Crystals that contain fluorine: band gaps

We calculate the band gaps of 14 crystals that contain fluorine with PBEsol, running the unnamed code, and collect the results in this table. The formula alone fixes the mean atomic mass, so this column is not a calculated result.

\begin{tabular}{lrrr}
\hline
crystal & structure & band gap (eV) & mean atomic mass (u) \\
\hline
TlF & Pbcm & 2.8 & 111.7 \\
TlF & NiAs type & 1.9 & 111.7 \\
LaF2 & P1 & 0.0 & 59.0 \\
Na2GaTlF6 & Fm-3m & 3.4 & 43.4 \\
KCdF3 & cubic perovskite & 3.0 & 41.7 \\
YF3 & Pnma & 7.9 & 36.5 \\
RbAsF6 & R-3 & 5.4 & 34.3 \\
MnF2 & CdI2 type & 1.5 & 31.0 \\
KCrF3 & P4/mmm & 0.8 & 29.6 \\
KF & zinc blende & 5.3 & 29.0 \\
ScF3 & ReO3 type & 6.3 & 25.5 \\
MgMnF6 & R-3 & 2.8 & 24.2 \\
MgF & I4/mmm & 0.0 & 21.7 \\
NaF & zinc blende & 5.5 & 21.0 \\
\hline
\end{tabular}

The mean atomic mass and the band gap show no clear relation in this table.

The band gaps here come from PBEsol, which usually gives smaller values than measurements do.